## Calculated volume per atom and lattice parameter b of crystals of space group Immm that contain silicon

A table of 11 crystals of space group Immm that contain silicon is given below, with the volume per atom and lattice parameter b of each. These quantities were computed with LDA, and SIESTA was used for the calculations.

| crystal | volume per atom (Å³) | b (Å) |
|---|---|---|
| SiGeSn2O8 | 10.298 | 6.3271 |
| SiGe3O8 | 8.941 | 6.1253 |
| NiRu2Si6 | 13.885 | 5.9594 |
| CoIr2Si6 | 14.145 | 5.7185 |
| NiIr2Si6 | 14.339 | 5.5802 |
| Co2PtSi6 | 13.387 | 5.5744 |
| Co2IrSi6 | 13.182 | 5.5263 |
| Hf2AlSi2 | 16.002 | 5.5168 |
| CoNi2Si6 | 12.523 | 5.3082 |
| Co2NiSi6 | 12.375 | 5.2981 |
| NbV3SiC3 | 10.630 | 4.4944 |

From these values, no clear connection between volume per atom and lattice parameter b can be drawn. The smallest volume per atom in this set, 8.941 Å³, belongs to SiGe3O8, and the largest volume per atom, 16.002 Å³, belongs to Hf2AlSi2.